Crystals of space group Immm that contain nitrogen: lattice parameter b and lattice parameter a

Listed below are the lattice parameter b and lattice parameter a of 9 crystals of space group Immm that contain nitrogen, as calculated in Quantum ESPRESSO 7.5 with PBEsol.

```
crystal      b (Å)  a (Å)
Hf3Ti3Cr2N8   4.33   4.33
Hf2SN2        4.12   3.49
Y2ScN3        4.75   3.34
Sc2InN3       4.53   3.21
YGa2N3        4.66   3.12
Sc2GaN3       4.46   3.11
Sc2AlN3       4.41   3.06
Nb2VN3        4.31   3.03
Sc2BN3        4.60   2.87
```

There is no evident relation in this table between the lattice parameter b of a crystal and its lattice parameter a. Among the 5 crystals that contain scandium, the lattice parameter a averages 3.12 Å, whereas the remaining crystals average 3.49 Å.